The table lists electron affinity and band gap for 7 films that contain tellurium. All values were calculated with r2SCAN in VASP 6.6.1. Relaxation of the structures was done separately, with PBE.

| crystal | crystal structure | film | electron affinity (eV) | band gap (eV) |
|---|---|---|---|---|
| Sn3Te2Se(11-20) | P-3m1 | 8.9 Å | 3.93 | 0.8 |
| Ge2TeS(010) | Cm | 6.0 Å | 4.22 | 0.9 |
| AgInTe2(110) | I-42d | 9.3 Å | 4.12 | 1.3 |
| Pb3TeSeS(11-20) | P3m1 | 4.4 Å | 3.22 | 1.8 |
| Cd2TeSe(11-20) | P3m1 | 6.8 Å | 3.85 | 2.0 |
| Rb2TeCl6(111) | Fm-3m | 18.3 Å | 3.47 | 2.9 |
| Cs2TeCl6(111) | Fm-3m | 6.2 Å | 3.19 | 3.1 |

Where the electron affinity is larger, the band gap is usually smaller. One exception is Ge2TeS(010). Its electron affinity of 4.22 eV exceeds the 3.93 eV of Sn3Te2Se(11-20). Its band gap, 0.9 eV, is nevertheless larger than the 0.8 eV of Sn3Te2Se(11-20). The electron affinity is largest for Ge2TeS(010) (4.22 eV). It is smallest for Cs2TeCl6(111) (3.19 eV).